**Calculated transverse speed of sound, density, maximum zone-centre phonon frequency without LO shift and elastic constant C12 for crystals that contain aluminium**

Using PET-OMat-S+D3(BJ) in UPET, we computed the transverse speed of sound, density, maximum zone-centre phonon frequency without LO shift and elastic constant C12 of 12 crystals that contain aluminium. The table summarizes these results.

| crystal | transverse speed of sound (km/s) | density (g/cm³) | max. phonon at Γ, no LO shift (cm⁻¹) | C12 (GPa) |
|---|---|---|---|---|
| AlGaCu2Te4 (I-4) | 2.03 | 5.673 | 311 | 47.09 |
| AlGa4Sb5 (R3m) | 2.37 | 5.261 | 328 | 29.67 |
| Al2InSbAs2 (I-4m2) | 2.56 | 4.569 | 352 | 26.40 |
| AlSb (zinc blende) | 2.58 | 4.239 | 317 | 41.36 |
| AlGa7As6P2 (R3) | 2.95 | 5.243 | 403 | 43.26 |
| AlAs (zinc blende) | 3.27 | 3.713 | 360 | 55.41 |
| Al3As2P (P6_3mc) | 3.54 | 3.309 | 457 | 55.49 |
| LiAl5S8 (F-43m) | 4.02 | 2.699 | 517 | 68.77 |
| Al6TeO12 (R-3) | 5.00 | 4.581 | 792 | 133.09 |
| Sc2AlInN4 (P4/mmm) | 5.01 | 5.420 | 754 | 72.46 |
| Sc2AlGaN4 (P4/mmm) | 5.62 | 4.914 | 736 | 70.27 |
| LiAlC (half-Heusler) | 7.11 | 2.667 | 602 | 28.76 |

- In most cases, the crystals with a higher maximum zone-centre phonon frequency without LO shift also have a higher elastic constant C12.
- LiAlC and AlGaCu2Te4 run against this trend. LiAlC has the higher maximum zone-centre phonon frequency without LO shift (602 cm⁻¹ against 311 cm⁻¹). Yet its elastic constant C12 is lower (28.76 GPa against 47.09 GPa).
- We separate the 3 crystals that contain antimony from the rest. Their mean elastic constant C12 is 32.48 GPa, against 63.84 GPa for the others.